For 14 crystals that contain iron, the table gives the density of states near the Fermi level, degree of spin polarisation near the Fermi level and net spin moment per atom as obtained from LDA calculations carried out with CP2K 2026.2. The crystal structures used here had been relaxed beforehand with PBE.

\begin{tabular}{lrrrr}
\hline
crystal & structure & DOS within 0.2 eV of the Fermi level (states/eV per atom) & degree of spin polarisation (\%) & net moment per atom (μB) \\
\hline
FeSb2 & Pnnm & 0.898 & 74.3 & 0.342 \\
Cr3FeSi4 & R3 & 0.755 & 7.3 & 0.352 \\
Fe2SiGe & P2\_1 & 0.811 & 74.5 & 0.514 \\
FeGe & P2\_13 & 0.929 & 65.1 & 0.567 \\
FeNiB & Fmmm & 0.776 & 24.3 & 0.685 \\
FeSi & P6\_3/mmc & 1.000 & 53.9 & 0.809 \\
Fe3CoB2 & Fmm2 & 0.755 & 27.3 & 1.147 \\
Mn3GaFe3Ge & P4mm & 0.928 & 12.3 & 1.579 \\
AlFe2Co3 & P4/mmm & 0.387 & 10.1 & 1.636 \\
Fe3Ge & Cu3Au type & 0.837 & 31.2 & 1.683 \\
FeO & rock salt & 0.671 & 99.3 & 2.000 \\
Fe3Ni & Cu3Au type & 1.139 & 70.9 & 2.136 \\
MnFe2Co & C2/m & 1.006 & 38.9 & 2.160 \\
Fe3Co & Fm-3m & 0.472 & 27.0 & 2.390 \\
\hline
\end{tabular}

Knowing the net spin moment per atom of a crystal in this table tells us little about its degree of spin polarisation near the Fermi level. If we separate the 3 crystals that contain silicon from the others, their mean net spin moment per atom is 0.558 μB against 1.484 μB.